### Computed mean nearest-neighbour distance and formation energy for crystals of space group P-42m

The table below lists the mean nearest-neighbour distance and formation energy of 17 crystals of space group P-42m, which I calculated with PET-OMat-S in UPET. Note on the mean atomic mass: it follows from the formula and does not depend on the calculations.

```
crystal       mean nearest-neighbour distance (Å)  formation energy (eV/atom)  mean atomic mass (u)
ScGaB2N4                                     1.74                       −0.63                 24.04
GeSnC6                                       1.77                        1.19                 32.93
Co8BN                                        1.80                        0.37                 49.63
Co8SiN                                       2.02                        0.30                 51.36
Si2Ge5C                                      2.23                        0.29                 53.92
Si14SnC                                      2.25                        0.11                 32.74
ZnCdCu4Sn2S8                                 2.36                       −0.44                 57.87
Si6GeSn                                      2.42                        0.08                 44.98
Zn2CdHgS4                                    2.43                       −0.58                 71.50
Cd3Cu3P4                                     2.46                        0.17                 65.18
Zn5CdP4                                      2.48                        0.02                 56.32
Zn2CdHgSe4                                   2.55                       −0.54                 94.96
Ga2CoTe4                                     2.61                       −0.18                101.25
Ga2FeTe4                                     2.63                       −0.18                100.81
Al5In3Au4                                    2.67                       −0.34                105.60
Zn2CdHgTe4                                   2.74                       −0.38                119.27
GeSnPb6                                      2.89                        0.26                179.32
```

There is a general tendency for the mean atomic mass to be higher when the mean nearest-neighbour distance is larger. For Si14SnC and Co8BN, the trend is reversed: Si14SnC has the larger mean nearest-neighbour distance of the two (2.25 Å and 1.80 Å), but the mean atomic mass of Si14SnC (32.74 u) is lower than that of Co8BN (49.63 u).